For 16 single layers, the ionisation energy, electron affinity and minimum direct gap were obtained from PBEsol calculations carried out with GPAW 26.7.0, and the results are collected in the following table. All calculations start from geometries that had been relaxed with PBE.

| crystal | ionisation energy (eV) | electron affinity (eV) | minimum direct gap (eV) |
|---|---|---|---|
| LiInCl4 | 8.0 | 4.65 | 3.42 |
| ScBiS3 | 6.6 | 4.57 | 2.03 |
| MoS3 | 6.5 | 5.39 | 1.33 |
| ZrTiSnS6 | 6.5 | 5.99 | 0.87 |
| Bi4Se3S3 | 6.2 | 5.34 | 1.21 |
| ZrTiPtS6 | 6.2 | 5.29 | 1.17 |
| ZrHf2SeS5 | 6.1 | 5.22 | 1.00 |
| In3Se2S | 6.1 | 4.65 | 1.50 |
| BiAsS3 | 6.0 | 5.12 | 1.06 |
| Ga3Se2S | 5.9 | 4.04 | 2.03 |
| Al3Se2S | 5.9 | 4.03 | 1.93 |
| Pt3Se4S2 | 5.9 | 4.42 | 1.60 |
| Sc2Sb2Te3SeS2 | 5.4 | 4.68 | 1.37 |
| BiSb3Te4Se2 | 5.2 | 4.56 | 0.94 |
| MgPbO2 | 4.5 | 2.12 | 2.45 |
| Al2SeS2 | 4.1 | 3.59 | 0.49 |

The extremes of the electron affinity in this set are ZrTiSnS6, at 5.99 eV, and MgPbO2, at 2.12 eV, the former being the largest and the latter the smallest. A larger electron affinity is usually accompanied by a higher ionisation energy in this table. An exception is ZrHf2SeS5 compared with ScBiS3. Its electron affinity is larger: 5.22 eV versus 4.57 eV. Its ionisation energy is lower: 6.1 eV versus 6.6 eV. A further counterexample is provided by Bi4Se3S3 and LiInCl4. Although the electron affinity of Bi4Se3S3 is larger (5.34 eV against 4.65 eV), its ionisation energy is lower, at 6.2 eV as opposed to 8.0 eV for LiInCl4.